This page gathers minimum direct gaps for 7 crystals that contain titanium. None of these numbers are measured. They come from r2SCAN0 calculations run in the unnamed plane-wave code. Before running these calculations, we relaxed all structures with r2SCAN. We list the mean atomic mass for reference. It is obtained from the formula alone.

<table>
<tr><th>crystal</th><th>structure</th><th>minimum direct gap (eV)</th><th>mean atomic mass (u)</th></tr>
<tr><td>Zr3TiSe8</td><td>Pmm2</td><td>2.283</td><td>79</td></tr>
<tr><td>Ba2TiPbO6</td><td>P4/mmm</td><td>3.459</td><td>63</td></tr>
<tr><td>Ba2HfTiO6</td><td>P4/mmm</td><td>5.016</td><td>60</td></tr>
<tr><td>Ba2ZrTiO6</td><td>P4/mmm</td><td>4.922</td><td>51</td></tr>
<tr><td>Zr3TiS8</td><td>Pmm2</td><td>2.940</td><td>48</td></tr>
<tr><td>Y2HfTiO7</td><td>Cm</td><td>5.464</td><td>47</td></tr>
<tr><td>Zr3TiO8</td><td>Pmm2</td><td>5.460</td><td>37</td></tr>
</table>

Crystals with a higher mean atomic mass tend to have a smaller minimum direct gap, though not in every case. The tendency does not hold for Ba2HfTiO6 and Zr3TiS8. The mean atomic mass of Ba2HfTiO6 is 60 u and that of Zr3TiS8 is 48 u, but the minimum direct gap of Ba2HfTiO6 (5.016 eV) is larger than that of Zr3TiS8 (2.940 eV).